## Electron affinity, ionisation energy and minimum direct gap for films that contain copper

This table holds calculated electron affinity, ionisation energy and minimum direct gap for 10 films that contain copper. The calculations used PBE+D3(BJ) as implemented in CP2K 2026.2. All structures had been relaxed with PBEsol prior to the calculations.

```
crystal	crystal structure	film	electron affinity (eV)	ionisation energy (eV)	minimum direct gap (eV)
AlCuSe2(110)	I-42d	3.9 Å	3.39	5.9	2.5
GaCu2BS4(100)	I-4	5.1 Å	4.68	5.6	1.3
CuAgBr2(11-20)	R3m	6.1 Å	4.02	5.5	1.4
CuCl(11-20)	wurtzite	5.6 Å	3.35	5.4	2.1
GaCuSe2(110)	I-42d	5.9 Å	4.56	5.2	1.0
InCuSe2(11-20)	P3m1	6.1 Å	4.44	5.0	0.8
CuAsS(010)	Pnma	5.6 Å	4.04	4.9	0.9
CuSbS2(100)	Pnma	6.0 Å	4.65	4.9	0.4
GaCuO2(11-20)	P6_3/mmc	5.9 Å	4.11	4.8	0.7
In2CuAuO4(010)	C2/m	5.0 Å	4.39	4.5	0.3
```

Of all entries, AlCuSe2(110) shows the highest ionisation energy (5.9 eV) and In2CuAuO4(010) the lowest ionisation energy (4.5 eV). A larger minimum direct gap mostly goes with a higher ionisation energy in this table. One case against the trend: for CuCl(11-20) the minimum direct gap is 2.1 eV and the ionisation energy is 5.4 eV, for GaCu2BS4(100) the minimum direct gap is 1.3 eV and the ionisation energy is 5.6 eV. The larger minimum direct gap here comes with the lower ionisation energy.